# Comparing crystals that contain selenium by band gaps

For 9 crystals that contain selenium, we calculated the band gaps with SCAN, using GPAW 26.7.0, and gathered the results in the table. The atomic positions and cell shapes come from an earlier relaxation with PBE+D3(BJ). Unlike the other properties, the mean atomic mass needs no calculation beyond simple arithmetic, since it comes straight from the formula.

| crystal | structure | band gap (eV) | mean atomic mass (u) |
|---|---|---|---|
| WSe2 | R3m | 1.1 | 114 |
| In2TeSe | R3m | 0.3 | 109 |
| ReSeS | P-6m2 | 0.0 | 99 |
| TaSeS | P6_3mc | 0.0 | 97 |
| HfSeS | P6_3mc | 0.9 | 97 |
| Re2SeS3 | P3m1 | 0.0 | 91 |
| Mo4Te3Se2S3 | Pm | 0.7 | 85 |
| ZrSnSe2S2 | Pm | 0.0 | 72 |
| Ga2SeS | P-6m2 | 1.4 | 63 |

There is no clear trend linking mean atomic mass and band gap among these crystals.